Calculated values of volume per atom, maximum zone-centre phonon frequency without LO shift, density and formation energy for crystals that contain iodine

The volume per atom, maximum zone-centre phonon frequency without LO shift, density and formation energy of 10 crystals that contain iodine are listed in the table below. All values were calculated with PBEsol in GPAW 26.7.0.

| crystal | structure | volume per atom (Å³) | max. phonon at Γ, no LO shift (cm⁻¹) | density (g/cm³) | formation energy (eV/atom) |
|---|---|---|---|---|---|
| AgAuI2 | R3m | 33.40 | 125 | 6.94 | -0.190 |
| CuI | wurtzite | 26.64 | 154 | 5.93 | -0.278 |
| LiAuI2 | R3m | 32.43 | 289 | 5.86 | -0.702 |
| CsRbPtI6 | F-43m | 39.27 | 187 | 5.52 | -1.024 |
| Cd2AsI | R3m | 32.56 | 207 | 5.44 | -0.269 |
| Cs3I2Br | C2/m | 43.47 | 74 | 4.66 | -1.776 |
| K2PtI3Br | Amm2 | 38.52 | 212 | 4.52 | -1.102 |
| RbI | CsCl type | 41.21 | 63 | 4.28 | -1.641 |
| RbIF2 | R-3m | 24.38 | 445 | 4.26 | -1.877 |
| CsI | rock salt | 55.84 | 62 | 3.86 | -1.718 |

- The formation energy is highest for AgAuI2 (-0.190 eV/atom) and lowest for RbIF2 (-1.877 eV/atom).
- Crystals with a higher density tend to have a higher formation energy as well.
- Counter to the trend, LiAuI2 shows a formation energy of -0.702 eV/atom, which is lower than the -0.269 eV/atom found for Cd2AsI, even though LiAuI2 has the higher density (5.86 g/cm³ against 5.44 g/cm³).
- The crystals CsRbPtI6 and Cd2AsI have nearly the same density (5.52 g/cm³ and 5.44 g/cm³) but clearly different formation energies (-1.024 eV/atom and -0.269 eV/atom).